# Minimum direct gap, electron affinity and ionisation energy across single layers that contain sulfur

Calculated minimum direct gap, electron affinity and ionisation energy for 9 single layers that contain sulfur follow. Method: HSEsol, program: VASP 6.6.1. Structures were relaxed beforehand with PBE.

\begin{tabular}{lrrr}
\hline
crystal & minimum direct gap (eV) & electron affinity (eV) & ionisation energy (eV) \\
\hline
Sc2Sb2Te3SeS2 & 1.80 & 4.503 & 5.695 \\
Ge2Sb2S5 & 1.01 & 4.923 & 5.893 \\
MgSnP2S6 & 3.14 & 3.666 & 6.305 \\
ZrHfSe2S2 & 1.33 & 5.151 & 6.374 \\
Sc2Ge2S5 & 1.46 & 4.941 & 6.397 \\
ZrTiPt2S8 & 1.37 & 5.163 & 6.514 \\
Ti3SnS8 & 0.46 & 6.242 & 6.701 \\
ZrHf2TiS8 & 1.47 & 5.376 & 6.848 \\
ZrS2 & 2.56 & 5.096 & 7.053 \\
\hline
\end{tabular}

Electron affinity and ionisation energy tend to rise together: where electron affinity is larger, ionisation energy is usually higher. An exception: ZrTiPt2S8 has a larger electron affinity than ZrS2 (5.163 eV, 5.096 eV), while its ionisation energy of 6.514 eV is lower than the 7.053 eV of ZrS2. Of all entries, Ti3SnS8 shows the largest electron affinity (6.242 eV) and MgSnP2S6 the smallest (3.666 eV). Averaged over the 3 crystals that contain titanium, electron affinity is 5.594 eV. Over the remaining crystals it is 4.713 eV.